**Calculated change in volume per atom and substitution energy of zinc-doped crystals**

The table below lists the change in volume per atom and substitution energy of 11 zinc-doped crystals, as calculated with MACE-MPA-0 in MACE.

```
crystal   crystal structure                      defect  change in volume (%)  substitution energy (eV)
Ni3Pt2                 C2/m  Zn-doped, cell of 30 atoms                 0.521                      −0.7
CaAl2           cubic Laves  Zn-doped, cell of 24 atoms                −0.417                       0.0
TiAl4Cu              I4/mmm  Zn-doped, cell of 24 atoms                 0.758                       0.1
Ru                      fcc  Zn-doped, cell of 27 atoms                 0.030                       0.2
Ga2Cu                P4/mmm  Zn-doped, cell of 24 atoms                 1.012                       0.3
Zr2InC             P6_3/mmc  Zn-doped, cell of 32 atoms                −0.692                       0.6
Fe9Co7                Pm-3m  Zn-doped, cell of 32 atoms                 0.692                       0.7
AlN             zinc blende  Zn-doped, cell of 54 atoms                −0.058                       3.1
CoNi3Si8               Pmmm  Zn-doped, cell of 24 atoms                 2.393                       3.1
SiC                    P3m1  Zn-doped, cell of 40 atoms                 1.383                       3.3
LiNbO3                  R3c  Zn-doped, cell of 40 atoms                −0.112                      10.1
```

In this table, the change in volume per atom and the substitution energy show no clear relation to each other. Of the crystals in the table, Zn-doped CoNi3Si8 has the largest change in volume per atom, at 2.393 %, and Zn-doped Zr2InC the smallest, at −0.692 %.

The defect energies are for neutral defects, with atoms exchanged with the pure elements.